For each of 12 crystals that contain selenium, the elastic constant C44 and shear modulus were calculated with PET-MAD-S 1.6 using UPET 0.3.1 and are given in the table below.

```
crystal             C44 (GPa)  shear modulus (GPa)
Cd6Hg2Te6SeS (R3m)       10.9                13.19
NaSbTeSe (R3m)           16.2                17.19
Zn2Hg2SeS3 (P3m1)        17.3                19.92
NaLaTeSe (R3m)           17.8                20.09
Zn3HgTe2Se2 (P3m1)       18.3                21.37
Ag3Bi2PSe6 (P-3m1)       20.5                21.61
CdPb2Se3 (P-3m1)         26.9                20.34
Zn4Te3Se (I-42m)         33.8                25.00
MgPb2Se3 (P-3m1)         36.1                26.28
MgPb2SeS2 (P3m1)         39.4                29.07
Al4GeSb2Se (I-42m)       40.1                30.89
SeO3 (R-3c)             208.5               151.14
```

Of all entries, SeO3 has the highest shear modulus (151.14 GPa). The lowest belongs to Cd6Hg2Te6SeS (13.19 GPa). Most crystals with a higher elastic constant C44 also show a higher shear modulus. Compare CdPb2Se3 and Zn3HgTe2Se2. The elastic constant C44 is 26.9 GPa for CdPb2Se3 and 18.3 GPa for Zn3HgTe2Se2, and the shear modulus is 20.34 GPa for CdPb2Se3 and 21.37 GPa for Zn3HgTe2Se2. The crystal with the higher elastic constant C44 thus has the lower shear modulus, against the tendency.

The calculations do not address whether these crystals can all be made. Some have not been made.